**Data for films with (11-20) faces: surface energy and mean nearest-neighbour distance**

For each of 6 films with (11-20) faces, the table gives the surface energy and mean nearest-neighbour distance as calculated with SevenNet-l3i5 in SevenNet.

```
crystal          crystal structure   film  surface energy (J/m²)  mean nearest-neighbour distance (Å)
Ag2Pd7(11-20)                P-31m  9.6 Å                   1.29                               2.7187
MnAlNi(11-20)             P6_3/mmc  4.1 Å                   1.82                               2.4103
Al3NiPt(11-20)                P3m1  4.1 Å                   1.43                               2.4554
Ni2PtSi6(11-20)              P-3m1  7.9 Å                   1.05                               2.3527
Fe2TeSe(11-20)               P-6m2  8.0 Å                   0.69                               2.5146
AlInAsP(11-20)                 R3m  6.2 Å                   0.57                               2.4470
```

MnAlNi(11-20) has the highest surface energy in the table, 1.82 J/m². The lowest is that of AlInAsP(11-20), 0.57 J/m². Within this set, the surface energy gives no useful indication of the mean nearest-neighbour distance. For the 3 members that contain nickel, the mean surface energy is 1.43 J/m². For all other members it is 0.85 J/m².